The table below lists 11 crystals with the zinc-blende structure with their elastic constant C11, lattice parameter a and longitudinal speed of sound, all calculated with PET-OMAD-S in UPET.

```
crystal,C11 (GPa),a (Å),longitudinal speed of sound (km/s)
BP,300.2,4.519,10.602
GeC,310.6,4.564,7.869
BeSe,124.1,5.131,5.772
ZnS,102.3,5.357,5.341
GaP,119.0,5.438,5.773
AlP,121.3,5.471,7.721
CdS,72.1,5.828,4.116
InP,90.4,5.880,4.709
InAs,76.7,6.092,4.003
AlSb,74.4,6.155,4.521
GaBi,50.7,6.326,2.848
```

GeC has the highest elastic constant C11 in the table at 310.6 GPa, and GaBi the lowest elastic constant C11 at 50.7 GPa. There is a tendency for the elastic constant C11 to be higher where the longitudinal speed of sound is higher. BP has a higher longitudinal speed of sound than GeC (10.602 km/s vs. 7.869 km/s), yet the elastic constant C11 of BP is lower: 300.2 GPa vs. 310.6 GPa. For BP 300.2 GPa, AlP 121.3 GPa, GaP 119.0 GPa, InP 90.4 GPa, where only one element moves down the group, the elastic constant C11 goes down each time. GeC and AlP have nearly the same longitudinal speed of sound (7.869 km/s and 7.721 km/s), but clearly different elastic constants C11: 310.6 GPa and 121.3 GPa.